**Volume per atom, maximum zone-centre phonon frequency without LO shift and minimum optical phonon frequency of crystals that contain zirconium**

Let's look at 13 crystals that contain zirconium. We use MACE with MACE-MPA-0 to calculate their volume per atom, maximum zone-centre phonon frequency without LO shift and minimum optical phonon frequency, and the table sums them up.

| crystal | structure | volume per atom (Å³) | max. phonon at Γ, no LO shift (cm⁻¹) | min. optical phonon at Γ (cm⁻¹) |
|---|---|---|---|---|
| ZrHfGe2O8 | I-4 | 10.7 | 729 | 145 |
| ZrZn2Al | P4/mmm | 16.8 | 284 | 120 |
| Zr2TiTaSi8 | P2 | 15.3 | 344 | 102 |
| ZrTi2NbN4 | P4mm | 10.7 | 570 | 99 |
| ZrHf3Si4 | Cmc2_1 | 17.2 | 370 | 90 |
| ZrSnH4 | R-3m | 9.7 | 1334 | 62 |
| Zr5SnN8 | R-3m | 13.8 | 602 | 35 |
| ZrTaSiGe | Pmmm | 17.5 | 280 | -66 |
| ZrCoSi2Ge2 | C2 | 15.6 | 331 | -74 |
| Zr3Mo3CN5 | P3m1 | 11.4 | 494 | -113 |
| Zr2TiNbO8 | P-4m2 | 11.2 | 633 | -136 |
| LaZrAlPbO6 | F-43m | 12.8 | 772 | -186 |
| Mg2ZrHfO6 | Fm-3m | 13.7 | 896 | -310 |

- The table shows a clear tendency. Crystals whose maximum zone-centre phonon frequency without LO shift is higher mostly have a volume per atom that is smaller.
- Compare Mg2ZrHfO6 with ZrTi2NbN4. With 896 cm⁻¹ against 570 cm⁻¹, Mg2ZrHfO6 has the higher maximum zone-centre phonon frequency without LO shift, yet its volume per atom of 13.7 Å³ comes out larger than the 10.7 Å³ we find for ZrTi2NbN4.
- ZrTaSiGe has the largest volume per atom in the table, 17.5 Å³, and ZrSnH4 has the smallest, 9.7 Å³.

Check the signs in the phonon table. A negative entry means the frequency is imaginary, and with an imaginary frequency the structure cannot stay stable in this form.